Crystals of three elements: mean nearest-neighbour distance and formation energy

Below are the mean nearest-neighbour distance and formation energy of 9 crystals of three elements. All values were calculated at the PBE level with VASP 6.6.1.

```
crystal          mean nearest-neighbour distance (Å)  formation energy (eV/atom)
SrPdPt (Imma)                                 2.9421                     -0.7457
ZnCd2Te3 (Cm)                                 2.7556                     -0.4454
PdTeSe (P3m1)                                 2.6343                     -0.3090
CdPbS2 (Pmn2_1)                               2.6340                     -0.5140
Ga2TeS (Pmn2_1)                               2.4336                     -0.3940
GaBSb2 (R3m)                                  2.4031                      0.2850
FeRuSi4 (R-3m)                                2.3394                     -0.2785
SrSnO3 (P4/mbm)                               2.1903                     -2.2055
ZrCrO2 (P-6)                                  2.1300                     -1.8211
```

SrSnO3 shows the lowest formation energy (-2.2055 eV/atom), and GaBSb2 the highest (0.2850 eV/atom). In this set of crystals, the mean nearest-neighbour distance and the formation energy do not appear to be related in any clear way.